The rows hold 8 crystals of four elements. Their band gaps are calculated values, obtained with SCAN in GPAW 26.7.0. The structures were relaxed beforehand with rev-vdW-DF2. The mean atomic mass was not computed. It is read off the chemical formula.

```
crystal     structure  mean atomic mass (u)  band gap (eV)
Mo4Te2SeS5       P3m1                 73.19          0.000
Al2CuGeSe5       P3m1                 65.00          0.000
ReWTe2Se2        P3m1                130.53          0.000
AuSn2SbTe5       P3m1                132.68          0.000
GeBiSb3Te7       P3m1                128.34          0.175
ScGe2SbTe5       P3m1                105.55          0.361
WMo3Te6Se2       P3m1                116.27          0.732
Ge4TeSeS2          Cm                 70.15          0.883
```

The band gap does not follow the mean atomic mass in any clear way. These calculations do not show whether all of these crystals can be made. Some exist only on paper.